**Overview of band gap, ionisation energy and electron affinity for single layers**

For 9 single layers, the table lists band gap, ionisation energy and electron affinity. These are calculated values, obtained with LDA in Quantum ESPRESSO. For the geometries, I used structures that had been relaxed with r2SCAN beforehand.

<table>
<tr><th>crystal</th><th>band gap (eV)</th><th>ionisation energy (eV)</th><th>electron affinity (eV)</th></tr>
<tr><td>BiBrO</td><td>2.31</td><td>7.5</td><td>5.22</td></tr>
<tr><td>SiP</td><td>1.72</td><td>6.0</td><td>4.24</td></tr>
<tr><td>W2MoS6</td><td>1.64</td><td>6.1</td><td>4.41</td></tr>
<tr><td>InS</td><td>1.60</td><td>6.5</td><td>4.94</td></tr>
<tr><td>In2SeS</td><td>1.46</td><td>6.3</td><td>4.85</td></tr>
<tr><td>Pt2SnS6</td><td>1.39</td><td>6.3</td><td>4.93</td></tr>
<tr><td>ZrTe2I2</td><td>0.99</td><td>5.6</td><td>4.58</td></tr>
<tr><td>PtSnSe4</td><td>0.74</td><td>5.7</td><td>4.93</td></tr>
<tr><td>Pt2SnTe6</td><td>0.30</td><td>4.9</td><td>4.62</td></tr>
</table>

In most cases a larger band gap goes with a higher ionisation energy, although there are exceptions. There are exceptions, such as SiP compared with In2SeS. The band gap is larger for SiP, at 1.72 eV rather than 1.46 eV, and yet the ionisation energy is lower, at 6.0 eV rather than 6.3 eV. The mean band gap is 0.81 eV for the 3 crystals that contain tin and 1.62 eV for all the others. BiBrO has the largest band gap in the table, at 2.31 eV, and Pt2SnTe6 the smallest, at 0.30 eV.